The table lists the calculated elastic constant C12, maximum zone-centre phonon frequency without LO shift, density and Debye temperature of 13 crystals that contain antimony. All values were obtained with PBEsol in GPAW 26.7.0.

| crystal | structure | C12 (GPa) | max. phonon at Γ, no LO shift (cm⁻¹) | density (g/cm³) | elastic Debye temperature (K) |
|---|---|---|---|---|---|
| GaTlSb2 | P-4m2 | 23.49 | 199 | 6.7 | 183.3 |
| InSb | wurtzite | 32.39 | 176 | 5.7 | 193.9 |
| AlInSbAs | P3m1 | 40.30 | 295 | 4.9 | 250.3 |
| YSb | rock salt | 16.84 | 170 | 6.1 | 270.6 |
| Na6BiSb | P-6m2 | 14.90 | 195 | 3.3 | 204.5 |
| ZnGeSb2 | I-42d | 39.97 | 224 | 5.7 | 243.0 |
| LiSbS2 | P-3m1 | 35.41 | 324 | 4.0 | 311.3 |
| ScPdSb | half-Heusler | 85.36 | 220 | 7.3 | 320.9 |
| CsHgSb | P6_3/mmc | 30.07 | 125 | 6.4 | 137.8 |
| Ga6SbAs5 | P31m | 44.68 | 272 | 5.3 | 310.0 |
| In3AuSb2Te2 | P-4m2 | 26.71 | 178 | 6.5 | 171.4 |
| In4SbAs2P | I-42m | 43.85 | 308 | 5.5 | 237.2 |
| Al2SbP | P-4m2 | 29.19 | 385 | 3.5 | 364.7 |

Crystals with a higher Debye temperature tend to have a higher maximum zone-centre phonon frequency without LO shift. YSb and GaTlSb2 depart from this tendency. The Debye temperature of YSb is higher (270.6 K against 183.3 K), but its maximum zone-centre phonon frequency without LO shift is lower (170 cm⁻¹ against 199 cm⁻¹). In the table, the maximum zone-centre phonon frequency without LO shift of Al2SbP (385 cm⁻¹) is the highest, and that of CsHgSb (125 cm⁻¹) the lowest.